**Computed electron affinity, mean nearest-neighbour distance and minimum direct gap across films with (010) faces**

For 11 films with (010) faces, we calculated the electron affinity, mean nearest-neighbour distance and minimum direct gap using LDA as implemented in the unnamed plane-wave code, and the results are collected here.

```
crystal	crystal structure	film	electron affinity (eV)	mean nearest-neighbour distance (Å)	minimum direct gap (eV)
ZnHg2Te3(010)	Imm2	20.0 Å	4.674	2.6528	0.34
Zn2CdHg2Te5(010)	Cm	4.4 Å	3.607	2.6054	1.71
ZnCd2Te2Se(010)	Imm2	4.3 Å	3.901	2.5585	1.44
Mg2CdHg2Te3S2(010)	Cm	6.5 Å	4.110	2.5567	1.61
ZnHg2Te2S(010)	–	13 Å, S at the surface	5.055	2.5132	0.19
Cd2HgSeS2(010)	Cm	6.2 Å	4.548	2.4693	1.26
Ga2In3As2P3(010)	Imm2	4.0 Å	4.050	2.3925	1.24
YSc2In2N5(010)	Imm2	9.2 Å	3.295	2.2319	0.94
La3LuO6(010)	Cm	7.7 Å	1.540	2.2104	2.84
Si4Ge3C(010)	Cm	3.7 Å	4.502	2.0624	0.90
SnSiO4(010)	Cmmm	15.9 Å	5.753	1.8282	1.74
```

Here the mean nearest-neighbour distance and the minimum direct gap appear largely unrelated. At the two ends of the mean nearest-neighbour distance range sit ZnHg2Te3(010), with 2.6528 Å, and SnSiO4(010), with 1.8282 Å.